Table of formation energy, longitudinal speed of sound, Debye temperature and Young's modulus for crystals that contain gallium

The following data cover 17 crystals that contain gallium. For each, the table gives the formation energy, longitudinal speed of sound, Debye temperature and Young's modulus, calculated with SevenNet-l3i5 in SevenNet.

| crystal | structure | formation energy (eV/atom) | longitudinal speed of sound (km/s) | elastic Debye temperature (K) | Young's modulus (GPa) |
|---|---|---|---|---|---|
| Al2GaInO6 | P-3m1 | −2.3165 | 7.6 | 613.7 | 224.55 |
| Al2GaInCu4O8 | C2/m | −1.6119 | 6.4 | 476.2 | 154.95 |
| YGa2InO6 | R3 | −2.1399 | 6.4 | 460.7 | 162.00 |
| ScGaIn2O6 | P-6m2 | −2.0974 | 6.4 | 467.1 | 162.83 |
| ZnGa4CdO8 | F-43m | −1.6945 | 6.3 | 455.9 | 153.80 |
| Ga4P3N | P-43m | −0.2441 | 5.4 | 340.4 | 84.53 |
| Ga3In2P5 | C2 | −0.3401 | 5.1 | 344.1 | 94.08 |
| Ga3AsP2 | P3m1 | −0.3900 | 5.1 | 339.2 | 91.50 |
| Lu2AlGaO6 | Cm | −2.9085 | 5.1 | 400.7 | 147.50 |
| GaAlAs2 | P-4m2 | −0.4280 | 4.9 | 302.7 | 76.53 |
| Ga4In2As3P3 | Cm | −0.3241 | 4.7 | 305.1 | 85.00 |
| GaCuSeS | Cc | −0.5329 | 4.5 | 278.1 | 68.06 |
| AlGa5SbN5 | Cm | −0.2429 | 4.1 | 298.1 | 66.52 |
| Na2LiGa3Se3S3 | P31c | −0.7708 | 3.9 | 199.6 | 29.68 |
| AlGa2In5Sb5P3 | Pm | −0.1701 | 3.8 | 211.9 | 50.99 |
| Ga2In2SbAs3 | R3m | −0.2082 | 3.7 | 212.8 | 52.25 |
| GaInSb2 | P-4m2 | −0.1229 | 3.1 | 172.2 | 38.64 |

The formation energy ranges from −2.9085 eV/atom for Lu2AlGaO6 to −0.1229 eV/atom for GaInSb2. The longitudinal speed of sound and the formation energy tend to run in opposite directions here. Where the longitudinal speed of sound is higher, the formation energy is mostly lower. Compare Ga4P3N with Na2LiGa3Se3S3: the longitudinal speed of sound of Ga4P3N is higher (5.4 km/s against 3.9 km/s), while its formation energy is higher (−0.2441 eV/atom against −0.7708 eV/atom). This runs against the tendency. Another case that does not follow the tendency involves Al2GaInCu4O8 and Lu2AlGaO6. With 6.4 km/s, the longitudinal speed of sound of Al2GaInCu4O8 is higher than the 5.1 km/s of Lu2AlGaO6, while the formation energy of Al2GaInCu4O8 is higher, −1.6119 eV/atom against −2.9085 eV/atom. For the 6 crystals that contain oxygen, the mean formation energy comes to −2.1281 eV/atom. The remaining crystals give a mean of −0.3431 eV/atom.